## Crystals of space group Cm: density, Debye temperature, minimum optical phonon frequency and maximum zone-centre phonon frequency without LO shift

The table below gathers 13 crystals of space group Cm and gives their density, Debye temperature, minimum optical phonon frequency and maximum zone-centre phonon frequency without LO shift, all calculated with PBEsol in the unnamed plane-wave code.

| crystal | density (g/cm³) | elastic Debye temperature (K) | min. optical phonon at Γ (cm⁻¹) | max. phonon at Γ, no LO shift (cm⁻¹) |
|---|---|---|---|---|
| Mg4Te3S | 3.51 | 199 | 38 | 307.56 |
| Sc3AlBN5 | 3.90 | 751 | 161 | 1128.48 |
| MgCu2SiSe3S | 4.50 | 290 | 57 | 457.28 |
| CaCu2SnSe3S | 4.76 | 168 | 36 | 323.79 |
| AlGaInAs3 | 4.95 | 306 | 60 | 346.94 |
| AlInBAs3 | 5.02 | 359 | 61 | 599.03 |
| Mg2Zn3CdO6 | 5.04 | 389 | 60 | 577.00 |
| Ga3BAs3N | 5.46 | 369 | 56 | 813.67 |
| NbIn2SbO8 | 5.57 | 352 | 53 | 884.91 |
| InCdAgSe3 | 5.73 | 176 | 28 | 216.63 |
| Ge6Te2Se3S | 5.78 | 271 | 41 | 236.85 |
| ZnCd2Hg2S5 | 5.96 | 209 | 26 | 307.44 |
| Ge2SnTe2Se | 6.31 | 230 | 46 | 169.60 |

There is a general trend linking the two properties. Crystals whose Debye temperature is higher mostly have a minimum optical phonon frequency that is higher too. The trend does not always hold. Ga3BAs3N has a higher Debye temperature than AlGaInAs3 (369 K against 306 K), yet its minimum optical phonon frequency is lower: 56 cm⁻¹ compared with 60 cm⁻¹. Averaged over the 3 crystals that contain boron, the Debye temperature comes to 493 K. The remaining crystals average 259 K. Of all the crystals listed, Sc3AlBN5 has the highest Debye temperature, namely 751 K, and CaCu2SnSe3S the lowest, namely 168 K.